For 11 films with (100) faces that contain antimony, the electron affinity, surface energy and minimum direct gap were calculated with PBE, using GPAW, and are summarised in the table.

| crystal | crystal structure | film | electron affinity (eV) | surface energy (J/m²) | minimum direct gap (eV) |
|---|---|---|---|---|---|
| KMgSb(100) | P4/nmm | 19.4 Å | 2.614 | 0.416 | 1.0 |
| BaCdSbF(100) | P4/nmm | 7.0 Å | 2.778 | 0.486 | 0.5 |
| GaIn2Sb2As(100) | Imm2 | 8.9 Å | 3.866 | 0.356 | 0.8 |
| AlGa2SbAs2(100) | Imm2 | 4.2 Å | 3.952 | 0.447 | 1.1 |
| In3Sb2As(100) | Imm2 | 9.2 Å | 3.954 | 0.368 | 0.7 |
| GaIn2SbAs2(100) | Imm2 | 8.8 Å | 3.981 | 0.435 | 0.9 |
| AlGa2Sb3(100) | I-4m2 | 8.8 Å | 4.032 | 0.471 | 0.6 |
| In3Sb2P(100) | I-4m2 | 9.1 Å | 4.135 | 0.381 | 0.5 |
| CuSbS2(100) | Pnma | 9.2 Å | 4.167 | 0.322 | 0.4 |
| CoSbS(100) | Pmn2_1 | 3.6 Å | 4.547 | 0.684 | 0.3 |
| Al4InSb5(100) | Imm2 | 6.7 Å | 4.707 | 0.530 | 0.4 |

Crystals with a larger electron affinity tend to have a smaller minimum direct gap, though not without exceptions. The tendency does not hold for GaIn2SbAs2(100) compared with BaCdSbF(100). With electron affinity values of 3.981 eV and 2.778 eV, their minimum direct gaps are 0.9 eV and 0.5 eV, so the minimum direct gap of GaIn2SbAs2(100) is larger. A similar electron affinity does not imply a similar minimum direct gap: AlGa2SbAs2(100) and In3Sb2As(100), with 3.952 eV and 3.954 eV, have a minimum direct gap of 1.1 eV and 0.7 eV, respectively.